# Comparing crystals of space group P-4m2 by band gaps

Below are 8 crystals of space group P-4m2 with their band gaps, as calculated in SIESTA with PBE. Unlike the other columns, the mean atomic mass needs no calculation beyond the formula.

```
crystal       band gap (eV)  mean atomic mass (u)
Ba3Hf3Al2As2          0.000                 115.1
Ba3Hf3Al2P2           0.000                 106.3
Ba3Hf3Al2N2           0.000                 102.9
MnFeCo3Ni3            0.000                  58.0
AlInP2                1.646                  50.9
NaLi2AgSe2            1.314                  50.4
NbInO4                1.922                  45.3
Si3Ge                 0.405                  39.2
```

On the whole, the mean atomic mass and the band gap move in opposite directions: a higher mean atomic mass tends to come with a smaller band gap. AlInP2 and Si3Ge do not follow this. The mean atomic mass of AlInP2 is higher (50.9 u versus 39.2 u), but its band gap of 1.646 eV is larger than the 0.405 eV of Si3Ge. The 3 crystals that contain barium have a mean band gap of 0.000 eV, the others one of 1.057 eV.